### Table of volume per atom, maximum zone-centre phonon frequency without LO shift and density of states near the Fermi level for crystals of two elements

The table lists the volume per atom, maximum zone-centre phonon frequency without LO shift and density of states near the Fermi level of 8 crystals of two elements, calculated with r2SCAN in the unnamed plane-wave code.

```json
[
  {"crystal": "YSn3", "structure": "Fm-3m", "volume per atom (Å³)": 27.534, "max. phonon at Γ, no LO shift (cm⁻¹)": 100.2, "DOS within 0.2 eV of the Fermi level (states/eV per atom)": 0.67},
  {"crystal": "Ta2Nb", "structure": "CdI2 type", "volume per atom (Å³)": 18.045, "max. phonon at Γ, no LO shift (cm⁻¹)": 166.1, "DOS within 0.2 eV of the Fermi level (states/eV per atom)": 1.25},
  {"crystal": "Ta2Nb3", "structure": "R-3m", "volume per atom (Å³)": 18.016, "max. phonon at Γ, no LO shift (cm⁻¹)": 189.6, "DOS within 0.2 eV of the Fermi level (states/eV per atom)": 1.25},
  {"crystal": "Ge3Sn", "structure": "C2/m", "volume per atom (Å³)": 25.707, "max. phonon at Γ, no LO shift (cm⁻¹)": 274.5, "DOS within 0.2 eV of the Fermi level (states/eV per atom)": 0.02},
  {"crystal": "MgZn2", "structure": "cubic Laves", "volume per atom (Å³)": 16.049, "max. phonon at Γ, no LO shift (cm⁻¹)": 277.0, "DOS within 0.2 eV of the Fermi level (states/eV per atom)": 0.22},
  {"crystal": "TiAl", "structure": "P4/mmm", "volume per atom (Å³)": 16.058, "max. phonon at Γ, no LO shift (cm⁻¹)": 309.9, "DOS within 0.2 eV of the Fermi level (states/eV per atom)": 0.80},
  {"crystal": "Al2Co", "structure": "antifluorite", "volume per atom (Å³)": 14.743, "max. phonon at Γ, no LO shift (cm⁻¹)": 332.3, "DOS within 0.2 eV of the Fermi level (states/eV per atom)": 0.61},
  {"crystal": "FeN", "structure": "zinc blende", "volume per atom (Å³)": 9.223, "max. phonon at Γ, no LO shift (cm⁻¹)": 645.8, "DOS within 0.2 eV of the Fermi level (states/eV per atom)": 0.55}
]
```

Maximum zone-centre phonon frequency without LO shift ranges from 100.2 cm⁻¹ for YSn3 to 645.8 cm⁻¹ for FeN. The tendency is clear but not strict: a larger volume per atom usually means a lower maximum zone-centre phonon frequency without LO shift. Ge3Sn goes against this: its volume per atom is larger than that of Ta2Nb (25.707 Å³ against 18.045 Å³), yet its maximum zone-centre phonon frequency without LO shift is higher (274.5 cm⁻¹ against 166.1 cm⁻¹).